The table below lists the net spin moment per atom and mean nearest-neighbour distance of 16 films with (11-20) faces, calculated with PBEsol in VASP 6.6.1.

| crystal | crystal structure | film | net moment per atom (μB) | mean nearest-neighbour distance (Å) |
|---|---|---|---|---|
| MnAsO3(11-20) | R3m | 5.5 Å | 0.80 | 1.827 |
| CrB2(11-20) | – | 7 Å, Cr at the surface | 0.12 | 1.865 |
| CoPdO2(11-20) | R-3m | 8.4 Å | 0.13 | 1.882 |
| TiSbO3(11-20) | R3m | 8.5 Å | 0.17 | 1.916 |
| MgFeO2(11-20) | R-3m | 8.9 Å | 1.00 | 2.025 |
| FeSe(11-20) | NiAs type | 5.6 Å | 0.78 | 2.310 |
| Gd2SeO2(11-20) | P-3m1 | 7.7 Å | 2.80 | 2.338 |
| Co2Cu(11-20) | CdI2 type | 6.2 Å | 1.13 | 2.355 |
| ZnCo(11-20) | WC type | 5.1 Å | 0.71 | 2.360 |
| CoRh(11-20) | R-3m | 3.9 Å | 1.25 | 2.400 |
| CoPd(11-20) | – | 8 Å, Pd at the surface | 1.12 | 2.419 |
| FeNiPt(11-20) | P3m1 | 6.6 Å | 1.32 | 2.427 |
| CrSe(11-20) | NiAs type | 5.5 Å | 1.69 | 2.478 |
| Cr2SbTe(11-20) | P-6m2 | 6.0 Å | 1.62 | 2.651 |
| MnCdTe2(11-20) | P3m1 | 4.5 Å | 1.25 | 2.672 |
| MnCrTe2(11-20) | P-3m1 | 8.2 Å | 1.86 | 2.691 |

- In most cases, a crystal with a larger mean nearest-neighbour distance also has a larger net spin moment per atom, though this should be read as a tendency rather than a strict rule.
- MnCdTe2(11-20) is one case that doesn't fit. Its mean nearest-neighbour distance of 2.672 Å is larger than the 2.338 Å of Gd2SeO2(11-20). Its net spin moment per atom of 1.25 μB is smaller than the 2.80 μB of Gd2SeO2(11-20).
- The 3 crystals that contain selenium have a mean net spin moment per atom of 1.76 μB, while the remaining ones average 0.96 μB.